UPET 0.3.1 calculations with PET-OMat-S gave the bulk modulus, mean nearest-neighbour distance, elastic constant C33 and shear modulus of the 18 crystals that contain lithium in the table.

```
crystal             bulk modulus (GPa)  mean nearest-neighbour distance (Å)  C33 (GPa)  shear modulus (GPa)
LiGa2CuTe4 (I-42m)                37.1                               2.6277       54.0                   18
LiFeAsO4 (I-4)                    51.7                               1.8152       54.2                   16
Li2GeN2 (I4/mmm)                  44.2                               1.8556      139.7                   15
LiGaS2 (I-42d)                    44.0                               2.3401       65.0                   24
LiMg10Pb (P-62m)                  31.6                               3.1597       56.0                   15
NaLi2LaP2 (P-3m1)                 49.5                               2.6897       74.1                   41
LiErTa (P6_3/mmc)                 66.1                               2.8042      156.7                   23
Li4In2CoCu (R3m)                  50.9                               2.6719      102.2                   24
LiRu3Si2 (P6/mmm)                154.6                               2.5484      285.0                   39
Li5BrCl4 (I4/mmm)                 29.0                               2.5348       47.2                   19
Ba2NaLiP2 (P-62m)                 33.9                               3.0356       70.5                   12
LiInS2 (R3m)                      32.1                               2.4273       45.3                   15
Li5Zr2 (R-3m)                     26.9                               2.7195       58.6                   13
Li3GaIn (R3m)                     34.5                               2.7471       85.7                   26
LiMgP (P4/nmm)                    59.1                               2.5443      109.9                   46
LiInSe2 (I-42d)                   30.9                               2.5874       44.7                   13
LiCrTe2 (P-3m1)                   42.5                               2.8103       92.3                   35
Li2MgGe2Pb (R3m)                  37.2                               2.7148       62.5                   20
```

The largest mean nearest-neighbour distance belongs to LiMg10Pb, at 3.1597 Å, and the smallest mean nearest-neighbour distance to LiFeAsO4, at 1.8152 Å. The table shows no clear relation between mean nearest-neighbour distance and bulk modulus. LiRu3Si2 and LiInSe2 have nearly the same mean nearest-neighbour distance (2.5484 Å and 2.5874 Å) but clearly different bulk moduli (154.6 GPa and 30.9 GPa).